## Computed density of states near the Fermi level and work function in films that contain cobalt

Here are the density of states near the Fermi level and work function I got for 13 films that contain cobalt. All values were calculated in CP2K 2026.2 with PBE. The structures were not relaxed in these runs, as that had already been done with LDA.

```json
[
  {"crystal": "CoSi2(111)", "crystal structure": "fluorite", "film": "12.2 Å", "DOS within 0.2 eV of the Fermi level (states/eV per atom)": 0.512, "work function (eV)": 5.0},
  {"crystal": "Co2PdSi6(10-11)", "crystal structure": "P-3m1", "film": "6.2 Å", "DOS within 0.2 eV of the Fermi level (states/eV per atom)": 0.346, "work function (eV)": 5.0},
  {"crystal": "Fe2CoNi(110)", "crystal structure": "P4/mmm", "film": "4.0 Å", "DOS within 0.2 eV of the Fermi level (states/eV per atom)": 0.684, "work function (eV)": 4.8},
  {"crystal": "CoNiSi4(11-20)", "crystal structure": "R-3m", "film": "3.7 Å", "DOS within 0.2 eV of the Fermi level (states/eV per atom)": 0.487, "work function (eV)": 4.8},
  {"crystal": "Co4Ru3(100)", "crystal structure": "C2/m", "film": "8.2 Å", "DOS within 0.2 eV of the Fermi level (states/eV per atom)": 1.649, "work function (eV)": 4.7},
  {"crystal": "CoNi2O3(001)", "crystal structure": "Immm", "film": "8.9 Å", "DOS within 0.2 eV of the Fermi level (states/eV per atom)": 0.862, "work function (eV)": 4.7},
  {"crystal": "TiVCo2Si2(010)", "crystal structure": "P2_1/m", "film": "7.2 Å", "DOS within 0.2 eV of the Fermi level (states/eV per atom)": 1.075, "work function (eV)": 4.6},
  {"crystal": "CoPdO2(11-20)", "crystal structure": "R-3m", "film": "8.4 Å", "DOS within 0.2 eV of the Fermi level (states/eV per atom)": 0.463, "work function (eV)": 4.5},
  {"crystal": "CrCoAs(100)", "crystal structure": "P4/nmm", "film": "3.5 Å", "DOS within 0.2 eV of the Fermi level (states/eV per atom)": 1.146, "work function (eV)": 4.4},
  {"crystal": "Al2CoCu(010)", "crystal structure": "Cmmm", "film": "5.6 Å", "DOS within 0.2 eV of the Fermi level (states/eV per atom)": 0.781, "work function (eV)": 4.3},
  {"crystal": "Al3Co(111)", "crystal structure": "Cu3Au type", "film": "10.8 Å", "DOS within 0.2 eV of the Fermi level (states/eV per atom)": 0.469, "work function (eV)": 4.2},
  {"crystal": "Al8Co3(100)", "crystal structure": "C2/m", "film": "8.0 Å", "DOS within 0.2 eV of the Fermi level (states/eV per atom)": 0.431, "work function (eV)": 4.0},
  {"crystal": "CoHgPd2O4(100)", "crystal structure": "C2/m", "film": "5.9 Å", "DOS within 0.2 eV of the Fermi level (states/eV per atom)": 0.452, "work function (eV)": 3.7}
]
```

I could not see any clear link between the density of states near the Fermi level and the work function in these results. Averaged over the 4 crystals that contain silicon, the work function was 4.8 eV. For the others the mean was 4.4 eV.